For 10 crystals that contain platinum, the minimum optical phonon frequency and bulk modulus were calculated with r2SCAN using the unnamed code, and the results are collected in the table below.

```
crystal,min. optical phonon at Γ (cm⁻¹),bulk modulus (GPa)
PtRhRu2 (I4/mmm),152.35,308.85
TaPt3 (Cu3Au type),98.09,282.03
CuPtIrRu (P4mm),95.94,268.46
TiAlPt2 (P4/mmm),81.36,206.67
PtWGe2 (Heusler),120.68,199.10
MnCo5Pt2 (I4/mmm),79.98,194.57
AlCu2Pt (I-4m2),110.36,183.49
Cu3Pt2 (P-3m1),89.28,162.78
Al5Cu3Pt2 (P4/mmm),60.55,156.38
Ga2Pt (antifluorite),164.66,133.69
```

Among these crystals, the bulk modulus is highest for PtRhRu2 (308.85 GPa) and lowest for Ga2Pt (133.69 GPa). Within this table, the minimum optical phonon frequency and the bulk modulus show no clear relation to each other.